Here are 8 crystals that contain silicon with their minimum direct gaps. The values come from PBE+D2 calculations run in Quantum ESPRESSO 7.5. The geometries used here were relaxed with r2SCAN first. The mean atomic mass is simply taken from each formula and isn't part of the calculated results.

```
crystal             mean atomic mass (u)  minimum direct gap (eV)
SiGe3O8 (C2/m)                     31.16                     2.44
SiGeO4 (P2_1/c)                    27.45                     3.19
In2Si2O7 (C2/m)                    36.16                     3.00
SiGe5N8 (Pm)                       35.95                     2.58
SiGe (zinc blende)                 50.36                     1.57
SiSn3O8 (C2/m)                     42.68                     1.43
Y2Si2O7 (C2/m)                     31.45                     4.96
Si2GeO6 (C222)                     24.98                     4.83
```

The largest minimum direct gap belongs to Y2Si2O7 (4.96 eV), the smallest to SiSn3O8 (1.43 eV). There is a rough inverse trend. A larger minimum direct gap usually comes with a lower mean atomic mass. This does not hold for In2Si2O7 and SiGe3O8, though: the minimum direct gap of In2Si2O7 is larger (3.00 eV compared with 2.44 eV), yet its mean atomic mass is higher than that of SiGe3O8 (36.16 u compared with 31.16 u). A further exception: Y2Si2O7 has a larger minimum direct gap than SiGeO4 (4.96 eV and 3.19 eV), and still its mean atomic mass of 31.45 u is higher than the 27.45 u of SiGeO4.